# The band gap, surface energy and work function of films that contain zinc

Here are 10 films that contain zinc with their band gap, surface energy and work function. None of these numbers were measured. They come from PBEsol calculations run in VASP.

| crystal | crystal structure | film | band gap (eV) | surface energy (J/m²) | work function (eV) |
|---|---|---|---|---|---|
| ZnO(110) | rock salt | 7.6 Å | 0.000 | 1.652 | 5.008 |
| MgZnO2(010) | Cmmm | 11.7 Å | 0.000 | 3.232 | 5.050 |
| Zn2Al3(001) | Immm | 14.1 Å | 0.000 | 1.039 | 4.142 |
| Ti2ZnSn(110) | Pmmm | 7.1 Å | 0.000 | 1.403 | 4.234 |
| Zn2PdPt(001) | Cmcm | 8.1 Å | 0.000 | 1.726 | 4.680 |
| Ca2MgZnPd(100) | Imm2 | 8.7 Å | 0.000 | 0.862 | 3.278 |
| ZnCu6(11-20) | R-3m | 6.4 Å | 0.000 | 1.768 | 4.497 |
| ZnSiN2(11-20) | R-3m | 4.2 Å | 0.000 | 2.624 | 4.514 |
| SrZn2Ag(110) | P4/mmm | 4.9 Å | 0.000 | 0.486 | 3.112 |
| Mn2ZnAl(110) | P4/mmm | 7.7 Å | 0.000 | 2.056 | 4.423 |

As a rule, the work function goes up with the surface energy. It is a tendency, not a law. Mn2ZnAl(110) and ZnO(110) go against the trend. The surface energy is 2.056 J/m² for Mn2ZnAl(110) and 1.652 J/m² for ZnO(110). But the work function is 4.423 eV for Mn2ZnAl(110) and 5.008 eV for ZnO(110), so it is smaller for Mn2ZnAl(110). MgZnO2(010) has the highest surface energy in the table, at 3.232 J/m². SrZn2Ag(110) has the lowest, at 0.486 J/m².